For 14 crystals of space group Imm2, the table gives the density and density of states near the Fermi level as calculated with LDA. The calculations were run in VASP.

```
crystal,density (g/cm³),DOS within 0.2 eV of the Fermi level (states/eV per atom)
GeSn2Pb2,7.0,0.19
TaNbAsP,9.8,0.14
SrCaCuO3,5.2,0.11
CsLuCuO3,8.1,0.22
ZrHf2CN2,11.6,0.26
Hf4Ta3,15.5,1.29
SrCdCuO3,6.8,0.12
ZrSi2Ge2C,4.5,0.15
CoNiIrSi6,6.6,0.26
CsLuFeO3,8.0,0.61
Si2Ge2SnC,4.9,0.02
Si2GeSn2,4.7,0.08
ZrHf3N4,12.6,0.24
Si4GeC,3.3,0.05
```

Crystals with a higher density of states near the Fermi level mostly have a higher density as well. This does not hold for CoNiIrSi6 and TaNbAsP. Although CoNiIrSi6 has a higher density of states near the Fermi level, 0.26 states/eV per atom against 0.14 states/eV per atom, its density of 6.6 g/cm³ is lower than the 9.8 g/cm³ of TaNbAsP. Hf4Ta3 has the highest density in the table, 15.5 g/cm³, and Si4GeC the lowest, 3.3 g/cm³. If you separate the 3 crystals that contain hafnium from the others, the mean density comes to 13.2 g/cm³ for them and 6.3 g/cm³ for the rest. Measured volumes are usually slightly larger than those from LDA, so the calculated densities tend to be slightly high.